Results for films with (100) faces: electron affinity, band gap and ionisation energy

Each of the 16 films with (100) faces below is given with its electron affinity, band gap and ionisation energy. These were calculated with PBE+D3(BJ) in CP2K. Before these calculations, all crystal structures had been relaxed with PBEsol.

```
crystal          crystal structure    film  electron affinity (eV)  band gap (eV)  ionisation energy (eV)
AlGa2P3(100)                 I-4m2   5.8 Å                     5.1          0.417                     5.5
Ga3In2As4P(100)              I-4m2   6.1 Å                     4.7          0.222                     4.9
Ga2InAs3(100)                 Imm2   6.1 Å                     4.6          0.292                     4.9
Si2GeC(100)                 Pmn2_1   9.9 Å                     4.4          0.372                     4.7
Zn2HgSe3(100)                 Imm2   8.2 Å                     4.2          1.337                     5.5
AlInO3(100)                   C2/m  18.9 Å                     4.2          2.530                     6.7
Ga3Sb2As(100)                I-4m2   8.4 Å                     4.1          0.442                     4.5
In5As2P3(100)                I-4m2   8.4 Å                     4.0          1.110                     5.1
GaIn2As3(100)                I-4m2   4.2 Å                     3.9          1.147                     5.0
AlGa4AsP4(100)                Imm2   3.9 Å                     3.8          1.780                     5.6
LiGaS2(100)                 Pna2_1   9.8 Å                     3.6          2.450                     6.1
GaAlN2(100)                 Pmn2_1   6.3 Å                     3.5          2.377                     5.9
NaAlSi(100)                 P4/nmm   4.1 Å                     3.0          0.412                     3.4
LaTeF(100)                  P4/nmm  10.6 Å                     3.0          1.288                     4.3
Al2O3(100)                    C2/m   5.7 Å                     2.8          4.374                     7.2
K2MgCl4(100)                I4/mmm   7.4 Å                     1.9          4.153                     6.1
```

Where the band gap is larger, the electron affinity is mostly smaller. This does not hold for AlInO3(100) and NaAlSi(100). AlInO3(100) has the larger band gap of the two, 2.530 eV against 0.412 eV. Its electron affinity of 4.2 eV is larger than the 3.0 eV of NaAlSi(100). For band gap, AlGa2P3(100) and NaAlSi(100) are close, at 0.417 eV and 0.412 eV. For electron affinity they are far apart, at 5.1 eV and 3.0 eV. The 4 crystals that contain phosphorus have a mean electron affinity of 4.4 eV. The rest average 3.6 eV.